Using VASP with r2SCAN, we computed the elastic constant C12 and mean nearest-neighbour distance of 7 crystals of space group P312. The table gives the values.

| crystal | C12 (GPa) | mean nearest-neighbour distance (Å) |
|---|---|---|
| TaAl10W | 69 | 2.75 |
| Al10WMo | 72 | 2.74 |
| GaBiTeO6 | 132 | 1.99 |
| NbPbAsO6 | 141 | 1.94 |
| TaPbAsO6 | 138 | 1.94 |
| GaBiSeO6 | 140 | 1.89 |
| GaBiSO6 | 155 | 1.79 |

Crystals with a higher elastic constant C12 mostly had a smaller mean nearest-neighbour distance, though not in every case. The trend did not hold for NbPbAsO6 and GaBiSeO6: NbPbAsO6 had the higher elastic constant C12 (141 GPa, against 140 GPa for GaBiSeO6), but its mean nearest-neighbour distance, 1.94 Å, was larger than that of GaBiSeO6, 1.89 Å.